### Minimum direct gap, ionisation energy and electron affinity of films that contain germanium

The table lists the minimum direct gap, ionisation energy and electron affinity of 9 films that contain germanium, calculated with PBE in Quantum ESPRESSO 7.5.

```json
[
  {"crystal": "SiGeO4(001)", "crystal structure": "P2_1", "film": "21.4 Å", "minimum direct gap (eV)": 2.576, "ionisation energy (eV)": 8.06, "electron affinity (eV)": 5.5},
  {"crystal": "Ge2N2O(110)", "crystal structure": "Imm2", "film": "8.8 Å", "minimum direct gap (eV)": 1.864, "ionisation energy (eV)": 6.83, "electron affinity (eV)": 5.1},
  {"crystal": "Si6GeC(010)", "crystal structure": "Cm", "film": "3.7 Å", "minimum direct gap (eV)": 0.836, "ionisation energy (eV)": 5.05, "electron affinity (eV)": 4.4},
  {"crystal": "Si4GeC3(010)", "crystal structure": "Cm", "film": "8.1 Å", "minimum direct gap (eV)": 0.835, "ionisation energy (eV)": 4.77, "electron affinity (eV)": 4.2},
  {"crystal": "Ge2TeS(010)", "crystal structure": "Cm", "film": "4.0 Å", "minimum direct gap (eV)": 1.273, "ionisation energy (eV)": 5.00, "electron affinity (eV)": 3.9},
  {"crystal": "SiGeSn2(11-20)", "crystal structure": "P3m1", "film": "8.6 Å, H-capped", "minimum direct gap (eV)": 0.886, "ionisation energy (eV)": 4.58, "electron affinity (eV)": 3.7},
  {"crystal": "Ge2Sn(11-20)", "crystal structure": "P3m1", "film": "4.3 Å, H-capped", "minimum direct gap (eV)": 1.775, "ionisation energy (eV)": 4.96, "electron affinity (eV)": 3.5},
  {"crystal": "Ge3Sn(100)", "crystal structure": "Pmn2_1", "film": "6.3 Å, H-capped", "minimum direct gap (eV)": 1.717, "ionisation energy (eV)": 4.98, "electron affinity (eV)": 3.3},
  {"crystal": "CsGeCl3(11-20)", "crystal structure": "R3m", "film": "7.7 Å", "minimum direct gap (eV)": 3.236, "ionisation energy (eV)": 5.96, "electron affinity (eV)": 2.7}
]
```

In most pairs of crystals, the one with the larger minimum direct gap also has the higher ionisation energy. Ge2Sn(11-20) goes against this: its minimum direct gap is larger than that of Si6GeC(010) (1.775 eV against 0.836 eV), yet its ionisation energy is lower (4.96 eV against 5.05 eV). Of all entries, CsGeCl3(11-20) has the largest minimum direct gap, at 3.236 eV, while Si4GeC3(010) has the smallest, at 0.835 eV.